### The electron affinity, surface energy, minimum direct gap and mean nearest-neighbour distance of films with (11-20) faces, as calculated

Below, the electron affinity, surface energy, minimum direct gap and mean nearest-neighbour distance are listed for 10 films with (11-20) faces. These values were obtained from calculations with PBE in the unnamed plane-wave code.

\begin{tabular}{lrrrrrr}
\hline
crystal & crystal structure & film & electron affinity (eV) & surface energy (J/m²) & minimum direct gap (eV) & mean nearest-neighbour distance (Å) \\
\hline
ScAlO3(11-20) & R3c & 10.2 Å & 2.8 & 1.43 & 3.924 & 1.8980 \\
Cd2TeSe(11-20) & P3m1 & 4.5 Å & 3.6 & 0.15 & 2.148 & 2.6500 \\
AlInCu2O4(11-20) & P-3m1 & 6.2 Å & 4.2 & 0.57 & 0.495 & 1.8670 \\
Pb4SeS3(11-20) & R-3m & 10.7 Å & 4.2 & 0.43 & 0.241 & 2.8405 \\
Pb4TeSeS2(11-20) & R3m & 6.6 Å & 3.9 & 0.38 & 0.849 & 2.7600 \\
AlGa2In2Sb5(11-20) & R3m & 4.5 Å & 3.8 & 0.32 & 1.326 & 2.7000 \\
MgCd2O3(11-20) & P3m1 & 7.0 Å & 4.5 & 0.75 & 1.171 & 2.0381 \\
Cd3Hg2Se2S3(11-20) & R3m & 6.4 Å & 4.4 & 0.27 & 1.202 & 2.5442 \\
Al4SbAsP2(11-20) & R3m & 4.1 Å & 3.7 & 0.52 & 1.986 & 2.3685 \\
MgZnSeS(11-20) & P3m1 & 6.0 Å & 3.4 & 0.35 & 2.672 & 2.3781 \\
\hline
\end{tabular}

- The electron affinity and the minimum direct gap broadly run in opposite directions: the crystals with a larger electron affinity mostly have a smaller minimum direct gap.
- Against this tendency, MgCd2O3(11-20) has a larger electron affinity than Pb4SeS3(11-20) (4.5 eV against 4.2 eV) and still a larger minimum direct gap (1.171 eV against 0.241 eV).
- The minimum direct gap is largest for ScAlO3(11-20) (3.924 eV) and smallest for Pb4SeS3(11-20) (0.241 eV).